For 11 crystals that contain sulfur, the effective electron mass, minimum direct gap and volume per atom were calculated with r2SCAN+rVV10 using the unnamed plane-wave code, and the results are collected in the table below.

```
crystal           electron mass (mₑ)  minimum direct gap (eV)  volume per atom (Å³)
Be4CdSe2S3 (R3m)               0.540                    2.544                 17.33
HgSO4 (F-43m)                  0.481                    2.533                 24.83
C4S3Cl4 (P-1)                  2.026                    2.032                 20.36
SiSnS4 (P-4m2)                 0.338                    1.945                 23.28
PbS (Cmcm)                     0.252                    1.459                 25.80
WMo3SeS7 (P3m1)                0.640                    1.190                 18.38
Y2Bi2Te3S3 (Pm)                0.416                    0.883                 30.16
LaYTa2S8 (Cm)                  0.366                    0.749                 23.16
GeSnS2 (P4mm)                  0.301                    0.594                 23.37
Pb3TeS2 (I4/mmm)               0.179                    0.399                 29.07
As4Te3S3 (R3m)                 0.229                    0.354                 24.09
```

At 2.026 mₑ, the effective electron mass of C4S3Cl4 is the largest in the set. At the other end, Pb3TeS2 has an effective electron mass of 0.179 mₑ. There is a broad tendency for a larger effective electron mass to go with a larger minimum direct gap. The tendency does not hold for LaYTa2S8 and PbS. The effective electron mass is 0.366 mₑ for LaYTa2S8 and 0.252 mₑ for PbS, while the minimum direct gap is 0.749 eV and 1.459 eV respectively, so the minimum direct gap of LaYTa2S8 is smaller.